A survey of point defects in crystals that contain gallium: computed distance to the site's neighbours and substitution energy

The following table reports calculated values of the distance to the site's neighbours and substitution energy for 9 point defects in crystals that contain gallium, obtained at the LDA level in GPAW.

```
crystal     crystal structure                      defect  mean distance to neighbours (Å)  substitution energy (eV)
Ga3AlN4                 P-43m   B-doped, cell of 32 atoms                             1.63                     1.880
GaP               zinc blende  Si-doped, cell of 32 atoms                             2.36                     1.700
Ga4CuRu                  Pmmm  Mo-doped, cell of 24 atoms                             2.57                     1.344
GaAlAs2                  P3m1  Be-doped, cell of 48 atoms                             2.27                     1.029
AlGaIn4As6               P3m1  Sn-doped, cell of 36 atoms                             2.61                     0.717
GaCuSe2                 I-42d  Zn-doped, cell of 32 atoms                             2.40                     0.211
LiMg2Ga               Heusler  Ag-doped, cell of 32 atoms                             2.78                     0.091
Ga2Cu                  P4/mmm  Li-doped, cell of 24 atoms                             2.62                    -0.285
AgGaS2                  I-42d  Na-doped, cell of 32 atoms                             2.57                    -1.596
```

On the whole, the substitution energy and the distance to the site's neighbours move in opposite directions: where the substitution energy is higher, the distance to the site's neighbours is usually smaller. One departure from the trend concerns Ag-doped LiMg2Ga and Na-doped AgGaS2. Although the substitution energy of Ag-doped LiMg2Ga is higher, at 0.091 eV compared with -1.596 eV, its distance to the site's neighbours is larger, 2.78 Å against 2.57 Å. The substitution energy spans the range from -1.596 eV for Na-doped AgGaS2 to 1.880 eV for B-doped Ga3AlN4. The defects are neutral, and their energies refer to atoms exchanged with the pure elements.